# Calculated Young's modulus, minimum optical phonon frequency, transverse speed of sound and longitudinal speed of sound of crystals that contain cobalt

We calculate the Young's modulus, minimum optical phonon frequency, transverse speed of sound and longitudinal speed of sound of 10 crystals that contain cobalt with PET-OMat-S, using UPET, and collect the results in the table below.

```
crystal             Young's modulus (GPa)  min. optical phonon at Γ (cm⁻¹)  transverse speed of sound (km/s)  longitudinal speed of sound (km/s)
TiCoN2 (P3m1)                       164.5                              129                               3.3                                 7.3
FeCo3B2 (Fmm2)                      307.9                              151                               3.8                                 7.1
Mn2FeCo (Pmm2)                      316.1                              153                               3.8                                 6.3
Co2NiMo (Pmm2)                      242.8                              117                               3.1                                 5.8
Co3Ni2Ru (Pmmm)                     243.2                               93                               3.1                                 5.7
FeCo3 (C2/m)                        198.1                              125                               2.9                                 5.6
Co3Ni2IrRu2 (Pmmm)                  293.4                              119                               3.1                                 5.6
TaCo2Mo (Cmmm)                      201.7                               65                               2.5                                 5.2
Fe2Co3Au3 (P4mm)                    131.5                               70                               1.9                                 4.1
CeCoRu (Imma)                        34.6                               27                               1.1                                 3.8
```

You can see a tendency for the minimum optical phonon frequency to be higher where the transverse speed of sound is higher. The tendency breaks for Co2NiMo and FeCo3. With 3.1 km/s against 2.9 km/s, the transverse speed of sound of Co2NiMo is higher, yet its minimum optical phonon frequency (117 cm⁻¹) is lower than that of FeCo3 (125 cm⁻¹).